The elastic constant C12, longitudinal speed of sound and volume per atom of 16 crystals of two elements fill the table below. None of these numbers is measured. The unnamed code computes them all with r2SCAN.

| crystal | structure | C12 (GPa) | longitudinal speed of sound (km/s) | volume per atom (Å³) |
|---|---|---|---|---|
| KI | rock salt | 3 | 2.62 | 44.59 |
| AcLa7 | Fm-3m | 19 | 2.42 | 37.86 |
| GeSn | wurtzite | 33 | 4.32 | 28.75 |
| Ge7Sn | P-43m | 42 | 4.91 | 24.32 |
| YCd3 | Fm-3m | 56 | 3.56 | 22.66 |
| ThP | CsCl type | 66 | 4.09 | 22.51 |
| K2O | antifluorite | 15 | 4.64 | 21.48 |
| AlP | wurtzite | 62 | 8.20 | 20.56 |
| Sn5C3 | P-43m | 69 | 4.77 | 20.30 |
| ScRh | CsCl type | 111 | 5.55 | 16.53 |
| InN | zinc blende | 120 | 5.57 | 15.62 |
| TaSi2 | P6_422 | 75 | 6.67 | 14.41 |
| CoSi2 | fluorite | 159 | 7.69 | 12.51 |
| Cr2Ga | I4/mmm | 141 | 6.75 | 12.25 |
| NbN | I4_1md | 151 | 8.97 | 10.87 |
| Ga2O3 | R-3c | 187 | 7.60 | 9.64 |

Crystals with a larger volume per atom mostly have a lower longitudinal speed of sound. With a volume per atom of 20.56 Å³, AlP outranks TaSi2 at 14.41 Å³. Its longitudinal speed of sound, however, comes out higher: 8.20 km/s for AlP against 6.67 km/s for TaSi2. AlP and Sn5C3 have nearly the same volume per atom, 20.56 Å³ and 20.30 Å³, but clearly different longitudinal speeds of sound, 8.20 km/s and 4.77 km/s. The longitudinal speed of sound ranges from 2.42 km/s for AcLa7 up to 8.97 km/s for NbN.